# Calculated densities of states near the Fermi level of crystals of space group P4/mmm that contain oxygen

Using SIESTA 5.4.2 at the PBEsol level, we calculated the densities of states near the Fermi level of 8 crystals of space group P4/mmm that contain oxygen. The results are tabulated below. Structural relaxation was carried out separately, using r2SCAN, before the properties were calculated. The mean atomic mass in the table is not a calculated result but follows directly from the chemical formula.

| crystal | mean atomic mass (u) | DOS within 0.2 eV of the Fermi level (states/eV per atom) |
|---|---|---|
| BaZrFe2O6 | 44 | 0.62 |
| Sr2TiTaO6 | 50 | 0.20 |
| SrLaFe2O5 | 46 | 0.45 |
| BaHfFe2O6 | 52 | 0.63 |
| LuFe2BiO6 | 59 | 0.52 |
| NbSnPb2O6 | 72 | 0.40 |
| ZrNbPb2O6 | 69 | 0.44 |
| Al2SnPbO6 | 48 | 0.23 |

No clear trend links the mean atomic mass to the density of states near the Fermi level across this set. For the 4 entries that contain iron, the mean density of states near the Fermi level comes to 0.56 states/eV per atom. For all other entries it is 0.32 states/eV per atom. Of the crystals listed, BaHfFe2O6 has the highest density of states near the Fermi level (0.63 states/eV per atom) and Sr2TiTaO6 the lowest (0.20 states/eV per atom).